# Films with (100) faces: surface energy, electron affinity, minimum direct gap and ionisation energy

The following table gives surface energy, electron affinity, minimum direct gap and ionisation energy for 9 films with (100) faces. These are calculated values, obtained with GPAW 26.7.0 at the PBEsol level.

```
crystal          crystal structure   film  surface energy (J/m²)  electron affinity (eV)  minimum direct gap (eV)  ionisation energy (eV)
HfSnS4(100)                   P2_1  6.2 Å                   0.28                    5.16                     1.50                   6.641
CdCu2GeSe4(100)              I-42m  5.7 Å                   0.66                    4.46                     0.79                   5.249
ZnHgSe2(100)                Pna2_1  3.6 Å                   0.23                    4.06                     1.47                   5.530
Cd2TeSe(100)                Pmn2_1  6.7 Å                   0.32                    3.95                     1.48                   5.428
Al3Sb2P(100)                  Imm2  4.2 Å                   0.58                    3.83                     1.68                   5.413
BaBiBrO2(100)                 I4mm  4.1 Å                   0.42                    2.84                     2.73                   5.574
BaSrTiO4(100)                 I4mm  5.9 Å                   1.08                    1.84                     2.03                   3.626
BaCaZr2O6(100)                Imm2  5.8 Å                   0.99                    1.51                     3.47                   4.969
BaIF(100)                   P4/nmm  9.2 Å                   0.36                    1.47                     3.75                   5.220
```

The data suggest that the ionisation energy is generally lower for crystals with a higher surface energy. This does not hold for every pair. Al3Sb2P(100) has the higher surface energy (0.58 J/m² against 0.36 J/m² for BaIF(100)), yet its ionisation energy is higher: 5.413 eV against 5.220 eV. The comparison of BaBiBrO2(100) with Cd2TeSe(100) also runs counter to the pattern. The surface energy is higher for BaBiBrO2(100) (0.42 J/m² against 0.32 J/m²), whereas the ionisation energy of BaBiBrO2(100) is higher (5.574 eV against 5.428 eV). Splitting the table, the 3 crystals that contain oxygen give a mean surface energy of 0.83 J/m² and the others 0.41 J/m².